Listed below are 7 crystals of space group Fm-3m that contain oxygen with their effective hole mass and density, as calculated with HSE06 in VASP 6.6.1.

```
crystal    hole mass (mₑ)  density (g/cm³)
Ca6SiGeO2            0.10              3.0
ScTaSn2O6            0.40              7.0
Ba2TaAsO6            0.32              7.4
Ba2BiPO6             1.08              7.6
Ba2BiAsO6            0.62              7.6
NbAlPb2O6            0.42              8.7
ScTaPb2O6            0.46              9.1
```

Of the crystals listed, ScTaPb2O6 had the highest density, 9.1 g/cm³, and Ca6SiGeO2 had the lowest density, 3.0 g/cm³. Crystals with a larger effective hole mass tended to have a higher density as well. Compared with ScTaPb2O6, Ba2BiPO6 had a larger effective hole mass, 1.08 mₑ against 0.46 mₑ, but a lower density, 7.6 g/cm³ against 9.1 g/cm³, contrary to the tendency. Some of these crystals exist only on paper, and calculations of this kind did not show whether all of them can be made.